Crystals that contain germanium and their calculated maximum atomic spin moments

The entries in the table are the maximum atomic spin moments of 6 crystals that contain germanium, computed with r2SCAN in VASP 6.6.1. The geometries entering these calculations come from an earlier relaxation with PBE+U. The mean atomic mass in the table is not a result of the calculations but follows directly from the chemical formula.

\begin{tabular}{lrrr}
\hline
crystal & structure & max. spin moment of an atom (μB) & mean atomic mass (u) \\
\hline
Ca2CrGeO5 & Cm & 3.72 & 31.6 \\
TiFe4GeO8 & I-4m2 & 3.62 & 33.7 \\
Mg3MnGe2O8 & P2\_1/c & 4.54 & 28.7 \\
VAgGe2O6 & C2/c & 1.85 & 40.0 \\
CaMnGe2O7 & Ama2 & 2.56 & 32.0 \\
LiFeGe2O6 & C2/c & 4.16 & 30.4 \\
\hline
\end{tabular}

The mean atomic mass and the maximum atomic spin moment run roughly against each other: a higher mean atomic mass usually comes with a smaller maximum atomic spin moment. TiFe4GeO8 and CaMnGe2O7 show that the rule can fail. The mean atomic mass is higher for TiFe4GeO8 (33.7 u) than for CaMnGe2O7 (32.0 u), whereas the maximum atomic spin moment is larger for TiFe4GeO8 (3.62 μB) than for CaMnGe2O7 (2.56 μB).